# Calculated maximum zone-centre phonon frequency without LO shift, birefringence, Young's modulus and band gap for crystals that contain lithium

The maximum zone-centre phonon frequency without LO shift, birefringence, Young's modulus and band gap given below were computed for 7 crystals that contain lithium at the PBEsol level, with the unnamed plane-wave code used for all runs.

| crystal | max. phonon at Γ, no LO shift (cm⁻¹) | birefringence, extraordinary less ordinary index | Young's modulus (GPa) | band gap (eV) |
|---|---|---|---|---|
| Li2CuPS4 (I-4) | 506.2 | 0.1562 | 51 | 2.059 |
| LiAgB2O4 (I-4) | 935.0 | 0.0015 | 199 | 2.563 |
| LiBS2 (I-42d) | 693.5 | 0.0066 | 96 | 2.210 |
| LiGaSnS4 (I-4) | 371.1 | 0.1054 | 39 | 2.233 |
| LiTaCu2S4 (P-42m) | 430.8 | -0.4543 | 38 | 1.877 |
| LiYS2 (I-42d) | 329.1 | 0.0512 | 14 | 2.830 |
| Li3AlGa2O6 (P-31m) | 666.9 | -0.1269 | 159 | 4.486 |

On the whole, Young's modulus increases along with maximum zone-centre phonon frequency without LO shift: where the maximum zone-centre phonon frequency without LO shift is higher, the Young's modulus is usually higher too. A counterexample is given by LiBS2 and Li3AlGa2O6. Although LiBS2 has the higher maximum zone-centre phonon frequency without LO shift (693.5 cm⁻¹ against 666.9 cm⁻¹), a lower Young's modulus is obtained for it (96 GPa against 159 GPa). The lowest maximum zone-centre phonon frequency without LO shift is obtained for LiYS2 (329.1 cm⁻¹) and the highest maximum zone-centre phonon frequency without LO shift for LiAgB2O4 (935.0 cm⁻¹).